None of the numbers in this table were measured. They are the Debye temperature, density and longitudinal speed of sound of 10 crystals that contain strontium, computed with PBEsol in CP2K 2026.2.

| crystal | elastic Debye temperature (K) | density (g/cm³) | longitudinal speed of sound (km/s) |
|---|---|---|---|
| K5Sr2Bi3 (I4/mmm) | 147.0 | 3.775 | 2.700 |
| SrHfO3 (cubic perovskite) | 518.5 | 7.642 | 6.433 |
| SrPtSi3 (I4mm) | 370.6 | 6.664 | 5.274 |
| Sr2CaAsBr3 (P4/mmm) | 240.0 | 3.857 | 3.974 |
| SrSiO3 (cubic perovskite) | 819.2 | 5.463 | 8.774 |
| SrAlSnH (P3m1) | 315.9 | 4.352 | 4.398 |
| SrCa2AsBr3 (P4/mmm) | 257.7 | 3.708 | 4.177 |
| SrAg2S2 (I4_1/amd) | 208.3 | 5.235 | 3.531 |
| SrNbO3 (cubic perovskite) | 546.7 | 5.774 | 7.252 |
| SrCl2 (fluorite) | 237.3 | 3.121 | 4.263 |

As a rule of thumb, the density follows the Debye temperature here. A crystal whose Debye temperature is higher mostly has a density that is higher. The tendency does not hold everywhere. Compared with SrAg2S2, SrCa2AsBr3 has a higher Debye temperature (257.7 K against 208.3 K) but a lower density (3.708 g/cm³ against 5.235 g/cm³). SrSiO3 and SrHfO3 also go against the trend. Although SrSiO3 has the higher Debye temperature of the two (819.2 K versus 518.5 K), the density of SrSiO3 is lower: 5.463 g/cm³, compared with 7.642 g/cm³ for SrHfO3. On average, the density is 6.293 g/cm³ for the 3 crystals that contain oxygen and 4.387 g/cm³ for the remaining ones. The density ranges from 3.121 g/cm³ for SrCl2 up to 7.642 g/cm³ for SrHfO3.